This table holds calculated mean nearest-neighbour distance, ionisation energy, energy above the bulk and band gap for 7 sheets that contain tellurium. The method was rev-vdW-DF2, run in VASP.

| crystal | form | mean nearest-neighbour distance (Å) | ionisation energy (eV) | energy above the bulk (J/m²) | band gap (eV) |
|---|---|---|---|---|---|
| Ge4TeSe3 | single layer | 2.577 | 4.6 | 0.44 | 1.009 |
| WTe2 | 4 layers | 2.736 | 4.8 | 0.39 | 0.879 |
| Sn2BiSb3Te8 | single layer | 3.066 | 5.1 | 0.34 | 0.657 |
| CrGeTe3 | 2 layers | 2.608 | 5.1 | 0.33 | 0.279 |
| CrSiTe3 | 2 layers | 2.538 | 5.2 | 0.32 | 0.451 |
| BiSb3Te3Se3 | 2 layers | 2.914 | 5.2 | 0.36 | 0.288 |
| BiSb3Te6 | single layer | 3.039 | 5.3 | 0.32 | 0.764 |

The ionisation energy ranges from 4.6 eV for Ge4TeSe3 to 5.3 eV for BiSb3Te6. Crystals with a higher energy above the bulk tend to have a lower ionisation energy. The rule is not strict. Compare BiSb3Te3Se3 and CrGeTe3. BiSb3Te3Se3 has the higher energy above the bulk, 0.36 J/m² against 0.33 J/m². But its ionisation energy, 5.2 eV, is higher than the 5.1 eV of CrGeTe3. Take the averages. The 3 crystals that contain antimony come to 5.2 eV in ionisation energy, and the rest to 4.9 eV.